**The minimum direct gaps of crystals that contain germanium**

For 6 crystals that contain germanium, the minimum direct gaps were calculated with WC. The calculations were run in ABINIT 10.8.3, and the results are collected in the table below. Keep in mind where the structures come from. They were relaxed earlier with PBEsol. The mean atomic mass is listed for reference. It was not computed. It is fixed by the formula.

```json
[
  {"crystal": "Ge2TeS", "structure": "Cm", "minimum direct gap (eV)": 0.435, "mean atomic mass (u)": 76},
  {"crystal": "CsGeI2Br", "structure": "Cm", "minimum direct gap (eV)": 0.679, "mean atomic mass (u)": 108},
  {"crystal": "SiGe", "structure": "P3m1", "minimum direct gap (eV)": 0.953, "mean atomic mass (u)": 50},
  {"crystal": "HfTiGe2O6", "structure": "P4/mmm", "minimum direct gap (eV)": 1.626, "mean atomic mass (u)": 47},
  {"crystal": "Ge3N4", "structure": "P6_3/m", "minimum direct gap (eV)": 2.115, "mean atomic mass (u)": 39},
  {"crystal": "GeO2", "structure": "P3_221", "minimum direct gap (eV)": 3.446, "mean atomic mass (u)": 35}
]
```

- The mean atomic mass and the minimum direct gap tend to move in opposite directions in this table. A crystal with a higher mean atomic mass will most often have a smaller minimum direct gap. A few may break the pattern.
- The trend does not hold for every pair. Compare CsGeI2Br with Ge2TeS. The mean atomic mass of CsGeI2Br is 108 u, that of Ge2TeS is 76 u. But the minimum direct gap of CsGeI2Br is larger, at 0.679 eV against 0.435 eV.
- In this set, GeO2 has the largest minimum direct gap: 3.446 eV. Ge2TeS lies at the other end, with 0.435 eV.